# Results for crystals that contain oxygen: effective electron mass and minimum direct gap

Values of effective electron mass and minimum direct gap were calculated for 9 crystals that contain oxygen using PBE in CP2K and are tabulated here. Before the present calculations, each structure was relaxed with r2SCAN.

| crystal | electron mass (mₑ) | minimum direct gap (eV) |
|---|---|---|
| HfO2 (fluorite) | 0.86 | 4.03 |
| ZrHf3O8 (Pm-3m) | 0.88 | 3.60 |
| ScAl2InO6 (R3) | 0.42 | 3.55 |
| Sr2ZrTiO6 (Pmm2) | 1.88 | 2.87 |
| Mg2GeSnO6 (Cc) | 0.36 | 2.41 |
| ScTaPb2O6 (C2/m) | 0.30 | 2.37 |
| SnSiO4 (P2_1/c) | 0.24 | 2.01 |
| TiO2 (fluorite) | 0.73 | 1.84 |
| ScAlBi2O6 (P4/mmm) | 0.15 | 0.92 |

The effective electron mass mostly increases along with the minimum direct gap, with some exceptions. HfO2 is an exception to this: its minimum direct gap is larger than that of Sr2ZrTiO6 (4.03 eV against 2.87 eV), yet its effective electron mass is smaller (0.86 mₑ against 1.88 mₑ).